**Crystals that contain copper: computed Debye temperature and Fermi velocity**

We calculate the Debye temperature and Fermi velocity of 15 crystals that contain copper with r2SCAN, using the unnamed plane-wave code, and collect the results in the table below.

```
crystal     structure  elastic Debye temperature (K)  mean Fermi velocity (×10⁵ m/s)
TaCuW2           P4mm                         340.79                             3.8
Hf2AlCu        P4/mmm                         282.42                             3.9
TiAlCu2          P4mm                         396.72                             3.9
NiCu2Ag        I4/mmm                         321.38                             6.1
NbCu2Ir        P4/mmm                         276.77                             3.7
CuO          P4_2/mmc                         303.97                             3.0
GaCuAg           P3m1                         229.73                            10.3
AlCuPt2          P3m1                         313.98                             6.6
TiAlCuW         F-43m                         327.43                             2.1
Al2CuRu        P4/mmm                         527.06                             7.0
InCuAg   half-Heusler                         162.11                            12.1
AlCu2Pt         I-4m2                         318.42                             8.3
TiAl2Cu         P-6m2                         550.26                             4.2
Al2CuRh          P3m1                         402.03                             5.9
AlCuRh2          Pmm2                         428.89                             4.8
```

We find no clear connection between the Fermi velocity and the Debye temperature here. The largest value of the Debye temperature belongs to TiAl2Cu (550.26 K) and the smallest to InCuAg (162.11 K). Averaging over the 3 crystals that contain silver, we obtain a Debye temperature of 237.74 K. The remaining crystals average 372.39 K.